## Point defects in crystals that contain manganese, density of states near the Fermi level and maximum atomic spin moment

Table of density of states near the Fermi level and maximum atomic spin moment for 15 point defects in crystals that contain manganese. The calculations were done in the unnamed plane-wave code with r2SCAN.

```
crystal      crystal structure                                      defect  DOS within 0.4 eV of the Fermi level (states/eV per atom)  max. spin moment of an atom (μB)
Mn3Co2Ni7                 P2/m  Ni vacancy (site 5 of 5), cell of 23 atoms                                                      0.707                             3.617
MnZnNi6                 P4/mmm                  Al-doped, cell of 32 atoms                                                      0.680                             3.561
Mn2Fe3Ni7                 Fmmm                                    14.3% Ag                                                      0.644                             3.680
MnGaCo2                Heusler                  Ti-doped, cell of 32 atoms                                                      0.606                             3.020
MnAl                    P4/mmm                  Ga-doped, cell of 32 atoms                                                      0.519                             2.824
Mn6ZnGeN2               P4/mmm                 N vacancy, cell of 39 atoms                                                      0.509                             3.453
ScMnAsO                 P4/nmm                 O vacancy, cell of 31 atoms                                                      0.472                             3.644
MnCo2Sn                Heusler                  Ni-doped, cell of 32 atoms                                                      0.466                             3.510
MnGaGe                  P4/nmm                  Zn-doped, cell of 24 atoms                                                      0.443                             3.401
MnAlGe                  P4/nmm                                      25% Sn                                                      0.404                             2.749
MnInCu4                 P6_3mc         Mn-on-In antisite, cell of 36 atoms                                                      0.337                             4.307
Mn3N2                   I4/mmm                  Fe-doped, cell of 40 atoms                                                      0.330                             3.569
Mn2ZnO6                  P-31m                Mn vacancy, cell of 26 atoms                                                      0.312                             2.364
MnGa4                    Im-3m                  Fe-doped, cell of 30 atoms                                                      0.295                             2.791
CaMn2Si4O12                 C2   O vacancy (site 3 of 6), cell of 37 atoms                                                      0.047                             3.764
```

There is no obvious pattern linking maximum atomic spin moment to density of states near the Fermi level among these crystals. The 3 crystals that contain nickel have a mean density of states near the Fermi level of 0.677 states/eV per atom. For the others the mean is 0.395 states/eV per atom.